## Mean nearest-neighbour distance, minimum optical phonon frequency, elastic constant C12 and elastic constant C13 for a set of crystals of space group P4/mmm

For 14 crystals of space group P4/mmm, the mean nearest-neighbour distance, minimum optical phonon frequency, elastic constant C12 and elastic constant C13 were computed with SevenNet-l3i5, using SevenNet. The results are given in the table.

| crystal | mean nearest-neighbour distance (Å) | min. optical phonon at Γ (cm⁻¹) | C12 (GPa) | C13 (GPa) |
|---|---|---|---|---|
| KCuF2 | 2.50 | -204.85 | 44.53 | 23.9 |
| Hg4Te2SeS | 2.89 | -68.73 | 39.41 | 40.5 |
| CuAgF2 | 2.40 | -170.57 | 63.93 | 49.8 |
| Sr2Fe2O5 | 2.09 | 85.96 | 48.88 | 69.3 |
| Ba2MnSnO6 | 2.19 | -164.16 | 64.36 | 74.1 |
| Sr2NbPO6 | 2.08 | -601.78 | 88.42 | 84.4 |
| RbLaSn2O6 | 2.22 | 28.35 | 80.61 | 84.5 |
| LaTi2BiO6 | 2.13 | -93.39 | 111.74 | 103.5 |
| TiGaCu6 | 2.59 | 107.14 | 99.07 | 132.2 |
| Co7Ru | 2.49 | 120.12 | 121.18 | 142.6 |
| Mn2Ni5Pt | 2.53 | 105.08 | 94.06 | 144.0 |
| TiCd2SiO6 | 1.98 | -237.11 | 147.83 | 152.8 |
| Co9PdPt2 | 2.57 | -72.85 | 149.42 | 155.4 |
| Ni3RuSi8 | 2.35 | 81.49 | 142.48 | 168.8 |

Of all the crystals listed, Co9PdPt2 has the highest elastic constant C12, at 149.42 GPa. The lowest value belongs to Hg4Te2SeS, at 39.41 GPa. Crystals with a higher elastic constant C13 mostly have a higher elastic constant C12 as well, though this is a tendency and not a strict rule. Compare Mn2Ni5Pt with LaTi2BiO6. Although Mn2Ni5Pt has the higher elastic constant C13 (144.0 GPa versus 103.5 GPa), its elastic constant C12 of 94.06 GPa is lower than the 111.74 GPa of LaTi2BiO6. Averaged over the 3 crystals that contain titanium, the elastic constant C12 is 119.55 GPa. For the remaining crystals the mean is 85.21 GPa.

The phonon table uses negative numbers to denote imaginary frequencies. Where one occurs, the conclusion is that the structure is not stable in the form given.